**Calculated densities of states near the Fermi level of crystals of four elements**

The table below lists the calculated densities of states near the Fermi level of 9 crystals of four elements, obtained with revTPSS in VASP. All geometries come from an earlier relaxation with PBEsol. Mean atomic masses need no calculation of this kind, since they follow from the formula.

```
crystal,structure,DOS within 0.2 eV of the Fermi level (states/eV per atom),mean atomic mass (u)
Sr2NbSnO6,I4/m,0.194,48.3
MnInNiPd,F-43m,0.559,83.7
ZrNb2CN2,I4/mmm,0.396,52.8
Ba2NiMoSe6,Fm-3m,0.746,90.3
Al3Sb2AsP4,R3m,0.249,52.3
Co3Pd2RuSi3,Amm2,0.644,63.9
Co3Pd3Si2Ge,Pm,0.663,69.4
Zr2Ru3MoSi3,Amm2,0.566,74.0
LiNbNCl,P-6m2,0.504,37.3
```

Of all entries, Ba2NiMoSe6 shows the highest density of states near the Fermi level (0.746 states/eV per atom), while Sr2NbSnO6 shows the lowest (0.194 states/eV per atom). If the rows are compared pairwise, the one with the higher mean atomic mass usually also has the higher density of states near the Fermi level. Compare MnInNiPd with Co3Pd2RuSi3. With 83.7 u against 63.9 u, MnInNiPd has the higher mean atomic mass, and still its density of states near the Fermi level is lower: 0.559 states/eV per atom against 0.644 states/eV per atom. Another exception appears with Al3Sb2AsP4 and LiNbNCl: Al3Sb2AsP4 has the higher mean atomic mass (52.3 u against 37.3 u), yet its density of states near the Fermi level is lower than that of LiNbNCl (0.249 states/eV per atom against 0.504 states/eV per atom). Among the crystals, 3 contain niobium. Their mean density of states near the Fermi level is 0.365 states/eV per atom, while that of the others is 0.571 states/eV per atom.